For 14 films with (110) faces, the band gap and surface energy were calculated with r2SCAN, using VASP 6.6.1. The values are collected below.

```
crystal	crystal structure	film	band gap (eV)	surface energy (J/m²)
NiRu(110)	P4/mmm	7.2 Å	0.000	2.83
AlN(110)	zinc blende	4.6 Å	2.077	2.64
MgSnAs2(110)	I-42d	8.6 Å	1.115	0.66
MgSc(110)	CsCl type	15.1 Å	0.000	1.18
RbKIBr(110)	P4/mmm	10.4 Å	4.746	0.11
BP(110)	zinc blende	6.4 Å	0.879	2.08
LaVO4(110)	I4_1/amd	7.9 Å	3.265	0.77
Cd3TeSe2(110)	Cmc2_1	4.3 Å	2.563	0.26
BeSe(110)	zinc blende	9.1 Å	2.736	0.56
TaC(110)	rock salt	7.8 Å	0.000	3.44
NiRu2Si2Ge(110)	P4/mmm	4.2 Å	0.000	1.27
MgNbPt2(110)	P4/mmm	10.1 Å	0.000	2.06
MgTaN2(110)	P4/mmm	6.5 Å	0.000	1.37
ZrAg5(110)	P4/mmm	4.1 Å	0.000	1.19
```

Of the crystals in the table, TaC(110) has the highest surface energy, 3.44 J/m², and RbKIBr(110) the lowest, 0.11 J/m². Sorting by surface energy roughly sorts by band gap as well, but in the opposite direction. One case against the tendency: AlN(110) has a surface energy of 2.64 J/m² and MgSc(110) one of 1.18 J/m², but the band gap of AlN(110) (2.077 eV) is larger than that of MgSc(110) (0.000 eV).